For 9 point defects in crystals that contain copper, the substitution energy and density of states near the Fermi level were calculated with LDA using GPAW 26.7.0, and the results are given below.

```
crystal	crystal structure	defect	substitution energy (eV)	DOS within 0.4 eV of the Fermi level (states/eV per atom)
CuO	P4_2/mmc	N-doped, cell of 32 atoms	2.561	0.53
SrCuSO	Pm	As-doped, cell of 32 atoms	1.092	0.25
Al5Cu2	P-1	Sn-doped, cell of 35 atoms	1.017	0.33
AlCu6Ir	R-3m	Sn-doped, cell of 32 atoms	0.980	0.49
CuS2	Pa-3	Br-doped, cell of 24 atoms	0.671	0.47
Al8Cu3Ru	C222	Zn-doped, cell of 36 atoms	0.528	0.39
Al4CuPt	I422	Sn-doped, cell of 24 atoms	0.501	0.35
Ga2Cu	P4/mmm	Ni-doped, cell of 24 atoms	-0.825	0.26
Ga4CuRu	Pmmm	Pt-doped, cell of 24 atoms	-0.947	0.35
```

The density of states near the Fermi level ranges from 0.25 states/eV per atom for As-doped SrCuSO to 0.53 states/eV per atom for N-doped CuO. Sorting by substitution energy gives no clear order in density of states near the Fermi level.

All defects are neutral. Their energies are given for atoms exchanged with the pure elements.